Crystals that contain germanium: net spin moment per atom and formation energy

The table lists the net spin moment per atom and formation energy of 7 crystals that contain germanium, calculated with PBEsol in VASP 6.6.1. The mean atomic mass column is taken from the formulas rather than computed.

\begin{tabular}{lrrr}
\hline
crystal & net moment per atom (μB) & formation energy (eV/atom) & mean atomic mass (u) \\
\hline
Ru2Ge3SnO9 (P4/mmm) & 0.24 & -0.82 & 46 \\
CrCo2Ge (Heusler) & 1.00 & -0.14 & 61 \\
ZnCo2Ge (Heusler) & 0.05 & -0.20 & 64 \\
Fe4Ge7Sn (Amm2) & 0.38 & -0.13 & 71 \\
CoMoGe (P-62m) & 0.37 & -0.17 & 76 \\
Fe2Co4GePb (P4/mmm) & 1.18 & 0.06 & 78 \\
CeCu2Ge2 (I4/mmm) & 0.08 & -0.52 & 82 \\
\hline
\end{tabular}

Of all entries, Fe2Co4GePb has the highest formation energy, at 0.06 eV/atom, and Ru2Ge3SnO9 the lowest, at -0.82 eV/atom. On the whole, entries whose net spin moment per atom is larger also show a higher formation energy. Compare Ru2Ge3SnO9 and ZnCo2Ge: Ru2Ge3SnO9 has the larger net spin moment per atom, 0.24 μB against 0.05 μB, yet its formation energy of -0.82 eV/atom is lower than the -0.20 eV/atom found for ZnCo2Ge. For the 4 crystals that contain cobalt, the mean formation energy is -0.11 eV/atom, compared with -0.49 eV/atom for all other entries.